Formation energy, density and lattice parameter a of crystals of space group I4/mmm that contain germanium

Using UPET 0.3.1, the formation energy, density and lattice parameter a were calculated at the PET-OMAD-S level for 10 crystals of space group I4/mmm that contain germanium, and the values are summarised in the following table. It should be borne in mind that the mean atomic mass is determined by the formula and not by the calculations.

| crystal | mean atomic mass (u) | formation energy (eV/atom) | density (g/cm³) | a (Å) |
|---|---|---|---|---|
| SiGe2 | 57.78 | 0.34 | 5.6 | 3.12 |
| W3Ge4 | 120.29 | 0.00 | 13.4 | 3.27 |
| PtGe2 | 113.45 | -0.02 | 11.3 | 3.57 |
| Ge3Te2S | 84.19 | -0.10 | 5.9 | 4.07 |
| TiGe3 | 66.44 | -0.17 | 6.7 | 3.80 |
| TaGe2 | 108.74 | -0.24 | 11.3 | 3.36 |
| NbGe2 | 79.39 | -0.36 | 8.3 | 3.37 |
| LaScGe | 85.50 | -0.71 | 5.7 | 4.30 |
| SrPd2Ge2 | 89.14 | -0.74 | 7.6 | 4.36 |
| CaRh2Ge2 | 78.23 | -0.84 | 7.4 | 4.11 |

Crystals with a higher formation energy generally have a smaller lattice parameter a. Ge3Te2S and NbGe2 depart from this pattern: with -0.10 eV/atom against -0.36 eV/atom, Ge3Te2S has the higher formation energy, yet its lattice parameter a of 4.07 Å is larger than the 3.37 Å found for NbGe2. Of the crystals considered, SiGe2 has the highest formation energy, at 0.34 eV/atom, whereas CaRh2Ge2, at -0.84 eV/atom, has the lowest.